# Volume per atom and density of crystals that contain tin

This table covers 9 crystals that contain tin. It gives their volume per atom and density, calculated with PBE+D3(BJ). The program was VASP.

```
crystal                volume per atom (Å³)  density (g/cm³)
MgSn2O3 (C2/m)                         17.3              5.0
BaSnSeO2 (P4/mmm)                      19.6              6.2
Pt4Sn4Te3Se5S8 (Cm)                    22.0              7.2
ReSnTe2S2 (P-6m2)                      22.8              7.6
HfSnSe3S (P3m1)                        24.1              6.5
SnBiSbS4 (I-4m2)                       24.7              5.5
LiInSn (half-Heusler)                  25.0              5.3
HfSn3Se8 (P-3m1)                       25.4              6.4
ZrSnTe4 (P-3m1)                        29.9              6.7
```

Sorting by density gives no clear order in the volume per atom. For any crystal, density equals mean atomic mass over volume per atom. In u and Å³, the conversion factor to g/cm³ is 1.6605. For the 3 crystals that contain tellurium, the density averages 7.2 g/cm³. The remaining crystals average 5.8 g/cm³. Of all entries, ReSnTe2S2 has the highest density: 7.6 g/cm³. At the other end is MgSn2O3, with 5.0 g/cm³.